For 15 crystals of three elements, we calculated the densities of states near the Fermi level with AM05, using SIESTA, and gathered the results in the table. The crystal structures were relaxed beforehand with PBE, a different method from the one used for these values. Unlike the other properties, the mean atomic mass needs no calculation beyond simple arithmetic, since it comes straight from the formula.

```
crystal	DOS within 0.2 eV of the Fermi level (states/eV per atom)	mean atomic mass (u)
Lu6CdAu (Pm-3)	1.294	170
GePb3C2 (P3m1)	0.224	120
YPt2Si2 (I4/mmm)	0.567	107
NiPdGe (P3m1)	0.506	79
Cr2AlC (P6_3/mmc)	0.833	36
Ti4HCl (P2/m)	0.950	38
Si3GeC2 (P3m1)	0.251	30
ZrNiP2 (P4/nmm)	0.426	53
TiTaMo4 (Amm2)	0.651	102
VHI (P6_3/mmc)	1.243	60
LiNi3C (Pm-3m)	0.998	39
Lu6AuHg (Pm-3)	1.247	181
NbMoN2 (P3m1)	0.332	54
GaCu6Bi (P-6m2)	0.304	82
ZrTi2N3 (Immm)	0.416	38
```

No crystal in the table exceeds the density of states near the Fermi level of Lu6CdAu, at 1.294 states/eV per atom, and none falls below that of GePb3C2, at 0.224 states/eV per atom. Knowing the density of states near the Fermi level of a crystal here tells you little about its mean atomic mass. On average, the density of states near the Fermi level is 0.327 states/eV per atom for the 3 crystals that contain germanium and 0.772 states/eV per atom for the others. Take VHI and Lu6AuHg. Their densities of states near the Fermi level are almost equal, at 1.243 states/eV per atom and 1.247 states/eV per atom, while their mean atomic masses, at 60 u and 181 u, are clearly different.